Listed below are 16 crystals of space group Pmm2 together with their density and shear modulus. These quantities were computed with PET-OMat-S, and the calculations were run in UPET 0.3.1.

```
crystal	density (g/cm³)	shear modulus (GPa)
Ta3Cr3Ga2	11.57	83
Al2GaInAsP3	3.70	40
TiTaPb2O6	9.29	73
CoRh2Ir	13.97	112
Nb4Al6Ag3Si3	6.01	68
InNi6Bi	10.43	40
Fe3Co4Ni5	8.77	89
MnCoNi3Pt3	13.92	90
FeNi6Pt	10.80	76
Ta3NbSi4	9.62	55
In3Ni6CuAu2	9.73	40
SiSn2Pb	5.80	19
AlIn3SbAsP2	4.67	29
Co4Ni3Cu5	9.00	68
In2B2SbAs2P	5.38	33
Al2In2As3P	4.38	33
```

As a rule, though with some deviations, the crystals whose density is higher are also those whose shear modulus is higher. One deviation concerns InNi6Bi and Fe3Co4Ni5. The density is higher for InNi6Bi, at 10.43 g/cm³ against 8.77 g/cm³, but the shear modulus of InNi6Bi, 40 GPa, is lower than that of Fe3Co4Ni5, 89 GPa. The 4 crystals that contain phosphorus have a mean density of 4.53 g/cm³, while the remaining crystals have a mean of 9.91 g/cm³.